## Calculated band gap, elastic constant C33 and elastic constant C11 for crystals of four elements

Listed here are 7 crystals of four elements together with their band gap, elastic constant C33 and elastic constant C11, each obtained from a PBEsol calculation in VASP 6.6.1. Whether every one of these crystals can be synthesised is not something these calculations reveal, and some are known only as hypothetical structures.

```
crystal             band gap (eV)  C33 (GPa)  C11 (GPa)
NaTi2BiO6 (P4/mmm)          1.943     329.78        317
NbAlPtRu (P4mm)             0.000     311.86        326
Al4SeCN2 (I-42m)            0.336     184.38        230
BeAg2PbS4 (I-42m)           0.000      89.50         76
Ga2InSbAs2 (I-4m2)          0.000      88.36        105
BaSnP2O8 (P-3m1)            3.413      88.25        182
KLiMnS2 (I-4m2)             0.282      47.50         72
```

On the whole, the elastic constant C33 follows the elastic constant C11. Where the elastic constant C11 is higher, the elastic constant C33 is usually higher too. Not every pair follows it, however. For BaSnP2O8 the elastic constant C11 is 182 GPa and for BeAg2PbS4 it is 76 GPa, so BaSnP2O8 has the higher elastic constant C11, but its elastic constant C33 of 88.25 GPa is lower than the 89.50 GPa found for BeAg2PbS4. No crystal here exceeds NbAlPtRu in elastic constant C11, and none falls below KLiMnS2, whose value of 72 GPa compares with 326 GPa for NbAlPtRu.